**Germanium vacancies: defect formation energy and maximum shift of a host atom**

Using UPET 0.3.1 and PET-MAD-S 1.6, we calculated the defect formation energy and maximum shift of a host atom of 15 germanium vacancies, and the table that follows lists them for each crystal.

```
crystal,crystal structure,defect,defect formation energy (eV),max. shift of a host atom (Å)
Hf2Ge,I4/mcm,"Ge vacancy, cell of 23 atoms",2.894,0.037
Si4GeC3,P-43m,"Ge vacancy, cell of 31 atoms",1.473,0.166
TiSiGe,Fdd2,"Ge vacancy, cell of 35 atoms",1.599,0.232
Sr2Cu2SiGe,Pmm2,"Ge vacancy, cell of 23 atoms",1.694,0.319
Si3Ge5,Cm,"Ge vacancy (site 1 of 5), cell of 31 atoms",3.081,0.330
SiGe15,Pm,"Ge vacancy (site 2 of 15), cell of 31 atoms",2.566,0.350
Si5Ge3,Amm2,"Ge vacancy (site 1 of 2), cell of 31 atoms",3.835,0.352
SiGe,Imm2,"Ge vacancy (next to 2 Ge and 2 Si), cell of 29 atoms",3.507,0.425
Si4Ge3C,P-43m,"Ge vacancy, cell of 31 atoms",2.472,0.432
Si2GeSn,Pmm2,"Ge vacancy, cell of 31 atoms",2.317,0.511
Ti3Co3SiGe2,P-6,"Ge vacancy (next to 6 Co and 3 Ti), cell of 26 atoms",2.469,0.598
Si3Ge4Sn,I2_12_12_1,"Ge vacancy (next to 2 Si and 2 Sn), cell of 31 atoms",2.219,0.813
Pt2Ge,P-62m,"Ge vacancy (site 1 of 2), cell of 26 atoms",0.546,0.932
Si5Ge5Pb2,P3m1,"Ge vacancy (site 3 of 5), cell of 35 atoms",3.741,1.214
Si7Ge6C,Cm,"Ge vacancy (site 2 of 6), cell of 27 atoms",2.770,2.053
```

The maximum shift of a host atom and the defect formation energy do not appear to be related in any clear way for these crystals. As for the defect formation energy, the two ends of the range are marked by the Ge vacancy in Si5Ge3 with 3.835 eV and by the Ge vacancy in Pt2Ge with 0.546 eV.